For 18 crystals of space group R-3m, the volume per atom, minimum optical phonon frequency and maximum zone-centre phonon frequency without LO shift come from calculations with PET-MAD-S 1.6 in UPET. The table collects them.

```json
[
  {"crystal": "ScTiN2", "volume per atom (Å³)": 10.35, "min. optical phonon at Γ (cm⁻¹)": 228.9, "max. phonon at Γ, no LO shift (cm⁻¹)": 621},
  {"crystal": "InAlN2", "volume per atom (Å³)": 10.37, "min. optical phonon at Γ (cm⁻¹)": 112.3, "max. phonon at Γ, no LO shift (cm⁻¹)": 695},
  {"crystal": "Ta3NbC4", "volume per atom (Å³)": 11.16, "min. optical phonon at Γ (cm⁻¹)": 75.2, "max. phonon at Γ, no LO shift (cm⁻¹)": 622},
  {"crystal": "Nb2CN", "volume per atom (Å³)": 11.19, "min. optical phonon at Γ (cm⁻¹)": 158.8, "max. phonon at Γ, no LO shift (cm⁻¹)": 614},
  {"crystal": "Zr3Ge3N8", "volume per atom (Å³)": 11.80, "min. optical phonon at Γ (cm⁻¹)": 117.5, "max. phonon at Γ, no LO shift (cm⁻¹)": 868},
  {"crystal": "PtRu", "volume per atom (Å³)": 14.30, "min. optical phonon at Γ (cm⁻¹)": 122.0, "max. phonon at Γ, no LO shift (cm⁻¹)": 225},
  {"crystal": "HfZn3Ga3", "volume per atom (Å³)": 17.82, "min. optical phonon at Γ (cm⁻¹)": 25.3, "max. phonon at Γ, no LO shift (cm⁻¹)": 231},
  {"crystal": "Mg2SeS", "volume per atom (Å³)": 19.07, "min. optical phonon at Γ (cm⁻¹)": 139.9, "max. phonon at Γ, no LO shift (cm⁻¹)": 349},
  {"crystal": "SnP3", "volume per atom (Å³)": 20.86, "min. optical phonon at Γ (cm⁻¹)": 76.4, "max. phonon at Γ, no LO shift (cm⁻¹)": 388},
  {"crystal": "MgPbS2", "volume per atom (Å³)": 22.07, "min. optical phonon at Γ (cm⁻¹)": 81.2, "max. phonon at Γ, no LO shift (cm⁻¹)": 266},
  {"crystal": "Ag4AsBr", "volume per atom (Å³)": 22.41, "min. optical phonon at Γ (cm⁻¹)": -34.6, "max. phonon at Γ, no LO shift (cm⁻¹)": 209},
  {"crystal": "HgPbS2", "volume per atom (Å³)": 23.82, "min. optical phonon at Γ (cm⁻¹)": 51.6, "max. phonon at Γ, no LO shift (cm⁻¹)": 238},
  {"crystal": "AlAgTe2", "volume per atom (Å³)": 24.92, "min. optical phonon at Γ (cm⁻¹)": 60.0, "max. phonon at Γ, no LO shift (cm⁻¹)": 279},
  {"crystal": "Ga2SbBr", "volume per atom (Å³)": 25.51, "min. optical phonon at Γ (cm⁻¹)": -80.5, "max. phonon at Γ, no LO shift (cm⁻¹)": 148},
  {"crystal": "CdPbSe2", "volume per atom (Å³)": 26.06, "min. optical phonon at Γ (cm⁻¹)": 56.1, "max. phonon at Γ, no LO shift (cm⁻¹)": 156},
  {"crystal": "HgPbTe2", "volume per atom (Å³)": 31.70, "min. optical phonon at Γ (cm⁻¹)": 35.1, "max. phonon at Γ, no LO shift (cm⁻¹)": 106},
  {"crystal": "Na3AuI4", "volume per atom (Å³)": 31.76, "min. optical phonon at Γ (cm⁻¹)": -33.3, "max. phonon at Γ, no LO shift (cm⁻¹)": 180},
  {"crystal": "ZnPb3Te4", "volume per atom (Å³)": 31.90, "min. optical phonon at Γ (cm⁻¹)": -37.0, "max. phonon at Γ, no LO shift (cm⁻¹)": 123}
]
```

The volume per atom ranges from 10.35 Å³ for ScTiN2 to 31.90 Å³ for ZnPb3Te4. The volume per atom and the maximum zone-centre phonon frequency without LO shift tend to move in opposite directions. A larger volume per atom usually comes with a lower maximum zone-centre phonon frequency without LO shift. An exception to the trend: AlAgTe2 has a larger volume per atom than PtRu (24.92 Å³ against 14.30 Å³), but a higher maximum zone-centre phonon frequency without LO shift (279 cm⁻¹ against 225 cm⁻¹). Zr3Ge3N8 and ScTiN2 form one more exception. The volume per atom is larger for Zr3Ge3N8 (11.80 Å³) than for ScTiN2 (10.35 Å³). The maximum zone-centre phonon frequency without LO shift, however, is higher for Zr3Ge3N8. It is 868 cm⁻¹, compared with 621 cm⁻¹ for ScTiN2. Of the crystals in the table, 4 contain nitrogen. They average 10.93 Å³ in volume per atom. The remaining crystals average 23.10 Å³. Negative entries in the phonon table mark imaginary frequencies. Where one appears, the structure is not stable in this form.